The values below are calculated with MACE-MPA-0 in MACE and cover the longitudinal speed of sound, mean nearest-neighbour distance and elastic constant C13 of 17 crystals that contain silver.

```
crystal	structure	longitudinal speed of sound (km/s)	mean nearest-neighbour distance (Å)	C13 (GPa)
LaHf2AgO6	P4/mmm	5.8	2.212	127.83
TaNbAg2O6	R-3	5.8	2.098	123.39
Ta2CuAgO6	R32	5.7	2.053	137.11
Co3Ag2Ru	P3m1	4.9	2.540	85.11
Li2AgP	P6_3/mmc	4.6	2.525	13.07
NiAg2Ru	R3m	4.4	2.634	73.09
AgAsS2	R-3m	4.3	2.650	53.22
Mn3Cu5Ag2	P4/mmm	4.2	2.637	107.83
NiAgPt2	R-3m	4.2	2.657	120.15
TiCuAgRu	P4mm	4.1	2.614	90.20
CuAg	R-3m	4.0	2.754	67.88
CoAg3	R-3m	3.8	2.779	56.58
CuAgPt2	P4/mmm	3.8	2.757	129.07
Hf12CoAgBi4	P-62m	3.6	2.826	86.92
In3NiAg	P3m1	3.5	2.746	50.92
Y4GaAgHg2	R-3m	3.5	3.154	39.51
Ag3Au3Sn2	P-6m2	2.7	2.985	67.76
```

- Averaged over the 3 crystals that contain oxygen, the longitudinal speed of sound is 5.8 km/s, compared with 4.0 km/s for the rest.
- The data show a broad trend in which the longitudinal speed of sound is lower where the mean nearest-neighbour distance is larger.
- The tendency does not hold for AgAsS2 and TiCuAgRu. With a mean nearest-neighbour distance of 2.650 Å, AgAsS2 exceeds TiCuAgRu (2.614 Å) in this respect, but its longitudinal speed of sound of 4.3 km/s is higher than that of TiCuAgRu, which is 4.1 km/s.